The following table gives calculated values for the maximum gap near the Fermi level and outward shift of the neighbours of 13 point defects in crystals that contain indium. The calculations were carried out in VASP with PBEsol.

\begin{tabular}{lrrrr}
\hline
crystal & crystal structure & defect & max. gap near the Fermi level (eV) & mean outward shift of neighbours (Å) \\
\hline
ScAl2InO6 & R3 & Al-on-In antisite, cell of 40 atoms & 3.7 & -0.2 \\
ScAlGaInO6 & R3 & In-on-Ga antisite, cell of 40 atoms & 3.0 & 0.1 \\
Al2GaInO6 & Cm & In-on-Al antisite (site 1 of 2), cell of 30 atoms & 2.6 & 0.2 \\
GaIn3O6 & R3 & In vacancy (site 1 of 3), cell of 39 atoms & 1.3 & 0.2 \\
InAlN2 & P3m1 & Al-on-In antisite, cell of 36 atoms & 1.1 & -0.2 \\
ScInN2 & R-3m & Sc-on-In antisite, cell of 32 atoms & 1.0 & 0.0 \\
Al2GaInSe6 & Pm & Se vacancy (site 5 of 6), cell of 29 atoms & 0.7 & 0.0 \\
Al2GaIn3N6 & P31m & Ga-on-Al antisite, cell of 36 atoms & 0.7 & 0.0 \\
YSc2InN4 & I-4m2 & Y-on-Sc antisite (site 2 of 2), +2.25\% biaxial strain in the (001) plane, cell of 32 atoms & 0.6 & 0.1 \\
GaIn3P4 & R3m & Ga vacancy, cell of 31 atoms & 0.5 & -0.1 \\
In2CdO4 & spinel & Cd-on-In antisite, cell of 28 atoms & 0.5 & 0.1 \\
AlIn2N3 & Cm & In vacancy (site 2 of 4), cell of 35 atoms & 0.2 & 0.2 \\
AlGa2InSb4 & Pmm2 & Al-on-In antisite, −2.25\% biaxial strain in the (100) plane, cell of 32 atoms & 0.2 & -0.1 \\
\hline
\end{tabular}

The outward shift of the neighbours does not follow the maximum gap near the Fermi level in any clear way here. It is useful to divide the table into two groups. For the 5 crystals that contain oxygen, the mean maximum gap near the Fermi level is 2.2 eV. For the other crystals it is 0.6 eV.